## Calculated density of states near the Fermi level, mean nearest-neighbour distance and surface energy of films with (11-20) faces

For this exercise I calculated the density of states near the Fermi level, mean nearest-neighbour distance and surface energy of 8 films with (11-20) faces with PBEsol, running VASP, and collected the results in the table below.

```
crystal          crystal structure    film  DOS within 0.2 eV of the Fermi level (states/eV per atom)  mean nearest-neighbour distance (Å)  surface energy (J/m²)
Li2Pt(11-20)                P6/mmm  10.4 Å                                                      0.267                                2.462                  0.994
ZrTi2(11-20)                 P-6m2  11.7 Å                                                      1.463                                2.734                  2.028
Sr2N(11-20)                   R-3m   5.7 Å                                                      0.637                                2.375                  0.691
AlB2(11-20)                 P6/mmm  12.0 Å                                                      0.163                                1.917                  2.314
LiOsO3(11-20)                  R3c  10.1 Å                                                      0.454                                1.878                  1.411
PdPt(11-20)                   R-3m   8.2 Å                                                      1.938                                2.663                  2.221
AuPd(11-20)                WC type   4.2 Å                                                      1.194                                2.671                  1.655
CoNi2Si6(11-20)              P-3m1   3.8 Å                                                      0.426                                2.284                  1.646
```

The density of states near the Fermi level ranges from 0.163 states/eV per atom for AlB2(11-20) up to 1.938 states/eV per atom for PdPt(11-20). On the whole, density of states near the Fermi level rises with mean nearest-neighbour distance in this table, though not in every case.

There are exceptions, such as Li2Pt(11-20) and LiOsO3(11-20): Li2Pt(11-20) has the larger mean nearest-neighbour distance (2.462 Å against 1.878 Å), yet its density of states near the Fermi level is lower (0.267 states/eV per atom against 0.454 states/eV per atom). PdPt(11-20) and AuPd(11-20) have nearly the same mean nearest-neighbour distance (2.663 Å and 2.671 Å) but clearly different densities of states near the Fermi level (1.938 states/eV per atom and 1.194 states/eV per atom).